Calculated density, formation energy and mean nearest-neighbour distance for crystals that contain yttrium

I ran PET-OMat-S calculations in UPET for 15 crystals that contain yttrium and collected their density, formation energy and mean nearest-neighbour distance in the table below. The mean atomic mass in the table is not a calculated result. It follows from the formula.

| crystal | structure | mean atomic mass (u) | density (g/cm³) | formation energy (eV/atom) | mean nearest-neighbour distance (Å) |
|---|---|---|---|---|---|
| GdYPt2Bi2 | R3m | 175.7 | 11.309 | -0.997 | 2.918 |
| YPt2Si2 | I4/mmm | 107.0 | 10.287 | -1.039 | 2.551 |
| TbYZr2Cu4Ru4 | P3m1 | 90.7 | 8.996 | -0.248 | 2.710 |
| Y2Pd2BiSb | R3m | 120.2 | 8.080 | -1.021 | 2.856 |
| YRhRu2Si2 | Cmmm | 75.0 | 7.693 | -0.777 | 2.541 |
| YScIn2N4 | Pmm2 | 52.4 | 6.647 | -0.783 | 2.320 |
| YZnIn | Imma | 89.7 | 6.643 | -0.380 | 2.992 |
| YGa2N3 | C2/c | 45.1 | 6.413 | -0.554 | 2.108 |
| Y2Ga3N5 | I4/mmm | 45.7 | 6.217 | -0.642 | 2.052 |
| YNi2B2C | I4/mmm | 40.0 | 6.115 | -0.538 | 1.859 |
| SmY | P4/mmm | 119.6 | 6.021 | 0.012 | 3.596 |
| YAl8Fe4 | I4/mmm | 40.6 | 4.617 | -0.434 | 2.586 |
| Y3Si2I | P-3m1 | 75.0 | 4.498 | -0.850 | 2.921 |
| YSc3Al2N6 | C2 | 30.1 | 4.480 | -1.548 | 2.139 |
| YAlB2N4 | Pm | 24.2 | 3.790 | -0.959 | 1.626 |

Set side by side, the mean nearest-neighbour distances and formation energies of these crystals show no clear pattern. SmY has the highest formation energy in the table, 0.012 eV/atom, and YSc3Al2N6 has the lowest formation energy, -1.548 eV/atom. Whether every crystal here can actually be made is not something these calculations show. Some are only known on paper.